This table gives calculated values of the volume per atom and density for 20 crystals that contain nitrogen, obtained with PBEsol in the unnamed code. The mean atomic mass is obtained from the formula alone and is not an outcome of the calculations.

| crystal | mean atomic mass (u) | volume per atom (Å³) | density (g/cm³) |
|---|---|---|---|
| BN (P6_422) | 12.41 | 5.6 | 3.65 |
| C3N4 (P-43m) | 13.15 | 5.8 | 3.79 |
| Mn3N2 (P-3m1) | 38.57 | 8.8 | 7.27 |
| BN (Fmm2) | 12.41 | 9.7 | 2.13 |
| Mn3GaN (Pm-3m) | 49.71 | 10.3 | 8.00 |
| Mn3ZnN (Pm-3m) | 48.84 | 10.3 | 7.84 |
| NbN (rock salt) | 53.46 | 10.5 | 8.45 |
| GaAlN2 (P-4m2) | 31.18 | 10.9 | 4.74 |
| Ta4N5 (I4/m) | 88.20 | 11.0 | 13.30 |
| LaMoN3 (R3c) | 55.38 | 12.7 | 7.24 |
| Al3In5N8 (Cm) | 47.94 | 13.4 | 5.95 |
| Hf3N2 (R-3m) | 112.70 | 13.7 | 13.70 |
| ScTaN (P-3m1) | 79.97 | 13.7 | 9.66 |
| Ta3N (P-3m1) | 139.21 | 14.5 | 15.92 |
| BiN (CsCl type) | 111.49 | 15.5 | 11.98 |
| AlGaAsN (P3m1) | 46.41 | 16.4 | 4.68 |
| Ga2AsN (R3m) | 57.09 | 16.6 | 5.70 |
| ZnSn2N2 (P-4m2) | 66.16 | 17.2 | 6.39 |
| GdN (zinc blende) | 85.63 | 18.3 | 7.76 |
| Ga2SbN (P3m1) | 68.80 | 18.5 | 6.17 |

Sorted by mean atomic mass, the crystals fall roughly into the same order by volume per atom. A higher mean atomic mass usually comes with a larger volume per atom. Compare Ta4N5 (mean atomic mass 88.20 u, volume per atom 11.0 Å³) with AlGaAsN (mean atomic mass 46.41 u, volume per atom 16.4 Å³). The mean atomic mass is higher for Ta4N5, but the volume per atom is smaller, contrary to the tendency. Another exception is Ta3N. Its mean atomic mass of 139.21 u is higher than the 68.80 u of Ga2SbN, yet its volume per atom, 14.5 Å³, is smaller than that of Ga2SbN (18.5 Å³). The volume per atom is largest for Ga2SbN (18.5 Å³) and smallest for BN (P6_422) (5.6 Å³). The mean volume per atom is 9.8 Å³ for the 3 crystals that contain manganese and 13.2 Å³ for all others.